## Calculated maximum atomic spin moments for crystals that contain tantalum

Calculated maximum atomic spin moments for 8 crystals that contain tantalum (PBE, VASP 6.6.1). The mean atomic mass needs no calculation beyond the formula.

```
crystal      structure  mean atomic mass (u)  max. spin moment of an atom (μB)
Ta4Ni2B          Fd-3m                121.71                              0.00
Ta3Al3CoPt2      P-62c                119.21                              0.00
Ta2NbCo2        P4/mbm                114.53                              0.00
Ta2Cr3Si      P6_3/mmc                 91.00                              0.00
TaFeP2            Pnma                 74.69                              0.03
TaCrP2            P3m1                 73.72                              1.71
TiTaAl4           F222                 56.12                              0.27
Ti2TaCrC4         Cmmm                 47.09                              1.59
```

Mean maximum atomic spin moment: 1.10 μB for the 3 crystals that contain chromium, 0.06 μB for the rest. In crystals whose maximum atomic spin moment is larger, the mean atomic mass is mostly lower. Compare TaCrP2 with TiTaAl4: TaCrP2 has the larger maximum atomic spin moment (1.71 μB against 0.27 μB) but the higher mean atomic mass (73.72 u against 56.12 u).